## Comparing crystals of space group P4/mmm by mean nearest-neighbour distance, density and formation energy

For 12 crystals of space group P4/mmm, the table gives the mean nearest-neighbour distance, density and formation energy as calculated with MACE-MPA-0. The calculations were run in MACE 0.3.16.

| crystal | mean nearest-neighbour distance (Å) | density (g/cm³) | formation energy (eV/atom) |
|---|---|---|---|
| AlInPt6 | 2.7694 | 17.1 | -0.537 |
| LuPtSn2 | 3.1099 | 11.7 | -0.580 |
| Fe7Pd6Pt | 2.6945 | 10.3 | -0.078 |
| Lu2Ga8Co | 2.7293 | 8.3 | -0.474 |
| SnPbSO2 | 2.3487 | 7.3 | -0.956 |
| In3ClO4 | 2.3028 | 6.0 | -1.364 |
| Sn2SeS | 2.9795 | 5.5 | -0.414 |
| MnAl2Cu | 2.5926 | 5.4 | -0.252 |
| Mg2ZnSnO4 | 2.2565 | 5.2 | -1.787 |
| Ca2ScBiO6 | 2.1899 | 5.0 | -2.376 |
| K2NbSbO6 | 2.1808 | 4.9 | -2.126 |
| TiAl3 | 2.8085 | 3.3 | -0.185 |

The formation energy mostly follows the mean nearest-neighbour distance, so that a larger mean nearest-neighbour distance tends to come with a higher formation energy. This does not hold for LuPtSn2 and Fe7Pd6Pt. Although LuPtSn2 has the larger mean nearest-neighbour distance of the two (3.1099 Å against 2.6945 Å), its formation energy is lower, at -0.580 eV/atom against -0.078 eV/atom. Among the crystals, 5 contain oxygen. Their mean formation energy is -1.722 eV/atom, compared with -0.360 eV/atom for the remaining ones. The highest formation energy in the table belongs to Fe7Pd6Pt (-0.078 eV/atom), and the lowest to Ca2ScBiO6 (-2.376 eV/atom). Whether each of these crystals can be made is not something these calculations show, and some exist only on paper.